We calculated the density and mean nearest-neighbour distance of 20 crystals that contain titanium with PBEsol in VASP 6.6.1, and the table summarizes the results. The mean atomic mass is included for reference. It is fixed by the formula, not computed. Whether all of these crystals can be made is not something these calculations show, and some of them exist only on paper.

```
crystal             mean atomic mass (u)  density (g/cm³)  mean nearest-neighbour distance (Å)
TiSi5C6 (P3m1)                        22             3.35                                 1.90
SrTi2GeO6 (P4mm)                      35             4.55                                 1.94
Ca2TiMnO6 (P4/mmm)                    28             4.30                                 2.03
Ti2GaAgO6 (P4/mmm)                    37             5.52                                 2.04
Ti2VCN2 (P3m1)                        31             5.64                                 2.08
Ti2GePbO6 (P4/mmm)                    47             6.70                                 2.09
TiWC (R3m)                            81            10.85                                 2.09
Ti2CN (P4/nmm)                        30             5.26                                 2.10
TiTaN (P31m)                          81            10.76                                 2.10
TiNb3N4 (R-3m)                        48             7.79                                 2.16
HfTiCN (R3m)                          63             9.76                                 2.19
TiSnN2 (R-3m)                         49             6.71                                 2.21
TiNiSi4 (Amm2)                        36             4.63                                 2.45
TiAlRu (Amm2)                         59             6.43                                 2.57
Ti4Fe3Re (Im-3m)                      68             8.67                                 2.57
TiNbSiGe (Pmm2)                       60             6.48                                 2.59
Ti2Ga (P6_3/mmc)                      55             5.89                                 2.62
TiIr4Mo (F-43m)                      152            16.40                                 2.68
TiRh3 (Cu3Au type)                    89            10.80                                 2.69
BaTiPt4 (F-43m)                      161            14.43                                 2.85
```

BaTiPt4 has the largest mean nearest-neighbour distance in the table (2.85 Å), and TiSi5C6 the smallest (1.90 Å). The mean nearest-neighbour distance and the mean atomic mass tend to go together in this table: a larger mean nearest-neighbour distance usually comes with a higher mean atomic mass. TiNiSi4 and TiWC go against this trend. TiNiSi4 has the larger mean nearest-neighbour distance of the two (2.45 Å against 2.09 Å), yet its mean atomic mass (36 u) is lower than that of TiWC (81 u). Although the mean nearest-neighbour distance of TiIr4Mo (2.68 Å) is close to that of TiRh3 (2.69 Å), their mean atomic masses differ clearly, at 152 u and 89 u.